# Computed defect formation energy and gap between filled and empty levels for point defects in crystals that contain magnesium

For 11 point defects in crystals that contain magnesium, we calculated the defect formation energy and gap between filled and empty levels with PBEsol, using VASP. The results are collected in the table below.

| crystal | crystal structure | defect | defect formation energy (eV) | gap between filled and empty levels (eV) |
|---|---|---|---|---|
| Mg4Hg2Te3Se3 | P3m1 | Mg-on-Hg antisite (next to 4 Te), cell of 48 atoms | −1.396 | 0.0 |
| MgCu2GeTe4 | I-4 | Cu vacancy (site 1 of 2), cell of 31 atoms | 0.405 | 0.0 |
| MgO | P4_2/mnm | O vacancy, cell of 31 atoms | 0.769 | 2.0 |
| Mg3Cd3Se2S4 | Cm | Cd-on-Mg antisite (next to 5 S and 1 Se), cell of 36 atoms | 1.807 | 0.4 |
| LiMgBi | half-Heusler | Bi vacancy, cell of 23 atoms | 2.803 | 0.0 |
| MgZnO2 | R-3m | Zn-on-Mg antisite, cell of 28 atoms | 2.887 | 2.2 |
| LiMgN | Pnma | Mg vacancy, cell of 23 atoms | 3.930 | 0.0 |
| MgAlInO4 | R3m | O vacancy (next to 3 In and 1 Mg), cell of 27 atoms | 4.704 | 1.5 |
| Mg5ZnO6 | C2/m | O vacancy (next to 4 Mg and 2 Zn), cell of 23 atoms | 5.638 | 2.1 |
| MgGeN2 | P3m1 | Mg vacancy, cell of 35 atoms | 6.225 | 0.1 |
| MgTi2CdO6 | R3 | Ti vacancy (site 2 of 2), cell of 39 atoms | 15.052 | 0.0 |

Looking at the defect formation energy, the largest value belongs to the Ti vacancy in MgTi2CdO6 (15.052 eV) and the smallest to the Mg-on-Hg antisite in Mg4Hg2Te3Se3 (−1.396 eV). We find no clear relation between the defect formation energy and the gap between filled and empty levels in this table. The energies below are for neutral defects, where atoms are exchanged with the pure elements.